### Comparing density, volume per atom and formation energy across crystals of space group P-62m

Here we look at 11 crystals of space group P-62m. Their density, volume per atom and formation energy were calculated with SevenNet-l3i5, using SevenNet 0.13.0, and are given in the table. The mean atomic mass in the table is not a calculated result, since it follows directly from the formula.

| crystal | density (g/cm³) | volume per atom (Å³) | formation energy (eV/atom) | mean atomic mass (u) |
|---|---|---|---|---|
| Ta5VN6 | 12.70 | 11.3 | −1.185 | 86.64 |
| HfTa5N6 | 13.68 | 11.8 | −1.247 | 97.27 |
| Na2OsO4 | 5.78 | 12.3 | −1.353 | 42.89 |
| FePtP | 11.16 | 14.0 | −0.275 | 93.97 |
| FePtAs | 12.46 | 14.5 | −0.041 | 108.62 |
| ZrHfFe2Si2 | 8.22 | 14.7 | −0.753 | 72.93 |
| MnRhGe | 8.53 | 15.0 | −0.404 | 76.83 |
| FePtSb | 12.32 | 16.7 | 0.020 | 124.23 |
| GaIn2 | 6.64 | 25.0 | 0.036 | 99.79 |
| K5AgSe3 | 2.69 | 37.1 | −0.903 | 60.03 |
| BaNaBi | 5.41 | 37.8 | −0.781 | 123.10 |

Crystals with a higher density mostly have a smaller volume per atom. FePtSb and Na2OsO4 depart from this pattern. The density is higher for FePtSb (12.32 g/cm³) than for Na2OsO4 (5.78 g/cm³), yet the volume per atom of FePtSb, at 16.7 Å³, is larger than the 12.3 Å³ found for Na2OsO4. Why is FePtSb denser than Na2OsO4 when its atoms have more room? Its mean atomic mass of 124.23 u is larger than the 42.89 u of Na2OsO4, and that is enough to outweigh the larger volume per atom. The volume per atom rises steadily along FePtP 14.0 Å³, FePtAs 14.5 Å³, FePtSb 16.7 Å³, where one element moves down its group of the periodic table. Looking at the volume per atom, the two ends are BaNaBi (37.8 Å³) and Ta5VN6 (11.3 Å³).